The values below are calculated with PET-OMAD-S in UPET and cover the Debye temperature and mean nearest-neighbour distance of 10 crystals of space group Cm. The mean atomic mass is fixed by the formula and needs no calculation.

\begin{tabular}{lrrr}
\hline
crystal & mean atomic mass (u) & elastic Debye temperature (K) & mean nearest-neighbour distance (Å) \\
\hline
V2W2B3C & 64 & 648.9 & 2.029 \\
W2MoSi5Ge & 75 & 575.9 & 2.594 \\
Y2ScInN4 & 49 & 556.8 & 2.297 \\
ScGaN2 & 36 & 500.7 & 1.985 \\
Al2AsP & 40 & 422.7 & 2.391 \\
Al7Sb4As3 & 64 & 307.3 & 2.531 \\
Ca2As5P & 61 & 292.6 & 2.529 \\
AlGaIn2SbAs3 & 84 & 254.7 & 2.547 \\
GeSn2TeSe3 & 96 & 191.8 & 2.775 \\
Ga2InBi2As & 125 & 177.2 & 2.595 \\
\hline
\end{tabular}

- The Debye temperature and the mean nearest-neighbour distance run in opposite directions, with a higher Debye temperature generally going with a smaller mean nearest-neighbour distance.
- Compared with Al2AsP, W2MoSi5Ge has a higher Debye temperature (575.9 K against 422.7 K) but a larger mean nearest-neighbour distance (2.594 Å against 2.391 Å), contrary to the trend.
- The Debye temperature ranges from 177.2 K for Ga2InBi2As to 648.9 K for V2W2B3C.
- The mean Debye temperature is 290.9 K among the 5 crystals that contain arsenic and 494.8 K among the others.